## Calculated electronic permittivity and lattice parameter c of crystals of space group P-31m

For 6 crystals of space group P-31m I calculated the electronic permittivity and lattice parameter c with PBE+D3(BJ), running the calculations in Quantum ESPRESSO 7.5. The table lists the results. The mean atomic mass is not a result of the calculations. It follows directly from each formula.

| crystal | electronic relative permittivity | mean atomic mass (u) | c (Å) |
|---|---|---|---|
| MgCd2Cl6 | 3.304 | 51.31 | 5.8627 |
| BiI3 | 6.844 | 147.42 | 6.9198 |
| SbI3 | 7.721 | 125.62 | 6.8698 |
| Mg2CdCl6 | 3.104 | 41.52 | 5.8699 |
| BiCl3 | 3.959 | 78.83 | 6.0143 |
| BiBr3 | 4.944 | 112.17 | 6.4155 |

I find the highest electronic permittivity for SbI3 (7.721) and the lowest electronic permittivity for Mg2CdCl6 (3.104). Crystals with a higher electronic permittivity mostly have a higher mean atomic mass as well. Against this tendency, the mean atomic mass of SbI3 (125.62 u) is lower than that of BiI3 (147.42 u), although SbI3 has a higher electronic permittivity (7.721 against 6.844).